### Films that contain silicon: electron affinity, ionisation energy and band gap

Here, 7 films that contain silicon are listed with their electron affinity, ionisation energy and band gap. Each value was computed with SCAN in VASP 6.6.1. The atomic positions and cells were relaxed with r2SCAN beforehand.

```
crystal,crystal structure,film,electron affinity (eV),ionisation energy (eV),band gap (eV)
Si3Sn(100),P2/m,"22.8 Å, H-capped",3.9,4.4,0.50
SiGe(10-10),wurtzite,"16.9 Å, H-capped",3.6,4.4,0.85
SiC(110),zinc blende,"6.2 Å, H-capped",2.5,5.3,2.85
Si3Ge(110),Pmma,"6.9 Å, H-capped",3.5,5.6,2.11
Ge2SiN4(010),P2_1/m,4.5 Å,5.5,6.2,0.71
SiO2(110),rutile,14.8 Å,3.6,8.3,4.65
SiGeO4(100),Cmmm,12.1 Å,4.9,8.5,3.52
```

Crystals with a higher ionisation energy tend to have a larger band gap as well. This is a general trend and not a strict rule. Comparing Ge2SiN4(010) and SiC(110) shows an exception. The ionisation energy is higher for Ge2SiN4(010) (6.2 eV) than for SiC(110) (5.3 eV). The band gap, however, is smaller for Ge2SiN4(010) (0.71 eV) than for SiC(110) (2.85 eV). SiO2(110) has a band gap of 4.65 eV. This is the largest band gap in the table. Si3Sn(100) has the smallest band gap, at 0.50 eV.